**Calculated effective hole mass and volume per atom for crystals that contain aluminium**

Below you will find 8 crystals that contain aluminium. Their effective hole mass and volume per atom were calculated with AM05, and SIESTA was the program used.

```
crystal             hole mass (mₑ)  volume per atom (Å³)
Sc2AlGaN4 (I-4)                2.7                 12.60
AlGa2N3 (Cm)                   0.5                 11.17
Sc2AlInN4 (Cm)                 0.5                 10.92
YAlN2 (R-3m)                   0.4                 11.36
AlBP2 (P-4m2)                  0.4                 15.94
LiAlCd2Te4 (I-42m)             0.3                 32.10
Al3Sb2As (I-4m2)               0.2                 27.39
Al2GaInSb4 (P-4m2)             0.1                 30.88
```

Among these crystals, LiAlCd2Te4 has the largest volume per atom (32.10 Å³). The smallest value, 10.92 Å³, is found for Sc2AlInN4. Next, compare effective hole mass and volume per atom. In this table, a larger effective hole mass usually goes along with a smaller volume per atom.

Looking closely, Sc2AlGaN4 and AlGa2N3 do not fit the pattern. The effective hole mass is 2.7 mₑ for Sc2AlGaN4 and 0.5 mₑ for AlGa2N3, while the volume per atom is 12.60 Å³ for Sc2AlGaN4 and 11.17 Å³ for AlGa2N3, so the volume per atom of Sc2AlGaN4 is larger. If we average separately, the 4 crystals that contain nitrogen reach a mean volume per atom of 11.51 Å³, and the rest reach 26.58 Å³.